The table lists the volume per atom and band gap of 8 crystals that contain magnesium, as calculated at the PBE+D3(BJ) level with VASP. The mean atomic mass was determined from the formula of each crystal, not from the calculations.

```
crystal           mean atomic mass (u)  volume per atom (Å³)  band gap (eV)
MgS (wurtzite)                      28                 22.22           3.55
MgTe (wurtzite)                     76                 32.96           2.57
MgSe (rock salt)                    52                 19.91           1.83
Mg2C3 (C2/m)                        17                 10.64           1.70
MgBe2S4 (P-3m1)                     24                 15.49           0.00
MgGe4 (P4/mmm)                      63                 19.77           0.00
Mg2C (CdI2 type)                    20                 16.13           0.00
MgB2 (P6/mmm)                       15                  9.27           0.00
```

A larger band gap is, in most cases, accompanied by a larger volume per atom. Not every pair fits. For Mg2C3 the band gap is 1.70 eV and the volume per atom is 10.64 Å³. For MgGe4 they are 0.00 eV and 19.77 Å³. The volume per atom of Mg2C3 is smaller, although its band gap is larger.